All values in the table are calculated results: the elastic constant C11, elastic constant C12 and density of 11 crystals of space group P3m1 that contain nitrogen, obtained with PET-OMAD-S in UPET 0.3.1.

\begin{tabular}{lrrr}
\hline
crystal & C11 (GPa) & C12 (GPa) & density (g/cm³) \\
\hline
TiVMoN3 & 472.92 & 178.61 & 7.1 \\
Zr2Ta2CN & 325.46 & 95.18 & 10.8 \\
Ga6PN5 & 254.28 & 111.02 & 5.7 \\
ZrMoN2 & 422.26 & 160.67 & 8.2 \\
Hf2NbCN2 & 455.75 & 139.04 & 11.9 \\
GaIn2SbN2 & 135.24 & 69.84 & 6.7 \\
Al2GaPN2 & 212.57 & 89.22 & 3.7 \\
ZrNbCN & 459.33 & 158.56 & 7.7 \\
AlGa3PN3 & 229.40 & 107.59 & 4.9 \\
TiW3C2N2 & 580.85 & 179.41 & 13.4 \\
Ga5InAs5N & 89.93 & 69.25 & 5.5 \\
\hline
\end{tabular}

Looking at the density, the two ends are TiW3C2N2 (13.4 g/cm³) and Al2GaPN2 (3.7 g/cm³). In general, the density and the elastic constant C11 go up together, although not in every case. One case that goes against this is Zr2Ta2CN compared with TiVMoN3. With a density of 10.8 g/cm³ against 7.1 g/cm³, Zr2Ta2CN has the higher density, but its elastic constant C11 of 325.46 GPa is lower than the 472.92 GPa of TiVMoN3. Likewise, for GaIn2SbN2 and AlGa3PN3 the density is higher for GaIn2SbN2 (6.7 g/cm³ against 4.9 g/cm³), but the elastic constant C11 does not go along with it: 135.24 GPa for GaIn2SbN2 is lower than 229.40 GPa for AlGa3PN3. The 4 crystals that contain carbon have a mean density of 11.0 g/cm³, compared with 6.0 g/cm³ for the others. Keep in mind that these calculations cannot show whether every one of these crystals can be made. Some are only known on paper.